Recorded below are the distance to the site's neighbours and change in volume per atom of 18 point defects in crystals that contain aluminium. Every value was calculated with PBE using VASP.

| crystal | crystal structure | defect | mean distance to neighbours (Å) | change in volume (%) |
|---|---|---|---|---|
| Al2GaB2N5 | R3m | 20% C | 1.58 | 2.47 |
| AlGaInN3 | Cm | Ge-doped, cell of 36 atoms | 1.91 | −1.26 |
| Al2Ga4PN5 | P3m1 | 20% O | 1.99 | 2.66 |
| YAl2BiO6 | R32 | Ti-doped, cell of 40 atoms | 2.05 | −0.58 |
| Al2GaIn3N6 | P3m1 | O-doped, cell of 36 atoms | 2.16 | 1.04 |
| AlGa2PN2 | Cm | 16.7% Zn | 2.17 | 0.02 |
| AlGa2N3 | R3 | 16.7% S | 2.35 | 14.85 |
| AlIn2As2P | Cm | 25% Fe | 2.40 | −0.53 |
| ScAlN2 | R-3m | 12.5% Si | 2.45 | 14.41 |
| AlGa3Sb4 | P3m1 | Ge-doped, cell of 32 atoms | 2.50 | −1.68 |
| AlNi | Cmmm | 6.25% Pd, −2% biaxial strain in the (110) plane | 2.55 | 1.03 |
| Al2Ga2BiAs3 | Pm | 25% Cd | 2.66 | 1.97 |
| AlGa3In2Sb6 | Cm | Se-doped, cell of 24 atoms | 2.73 | −0.19 |
| Al2Ga2As3P | P3m1 | 16.7% Te | 2.86 | 6.10 |
| TiAlAs | Fdd2 | Hf-doped, +2.4% biaxial strain in the (001) plane, cell of 24 atoms | 2.88 | 0.61 |
| NbAl6Mo | P4/mmm | Sn-doped, cell of 32 atoms | 2.89 | 1.71 |
| TiTaAl4 | Amm2 | 25% Zr | 2.89 | 1.77 |
| Al | fcc | 6.25% In | 2.96 | 3.97 |

- Whether the change in volume per atom is high or low tells little about the distance to the site's neighbours of these crystals.
- A mean distance to the site's neighbours of 2.09 Å is found for the 7 crystals that contain nitrogen, and of 2.67 Å for the rest.
- Al with 6.25% In shows the largest distance to the site's neighbours in the table (2.96 Å), Al2GaB2N5 with 20% C the smallest (1.58 Å).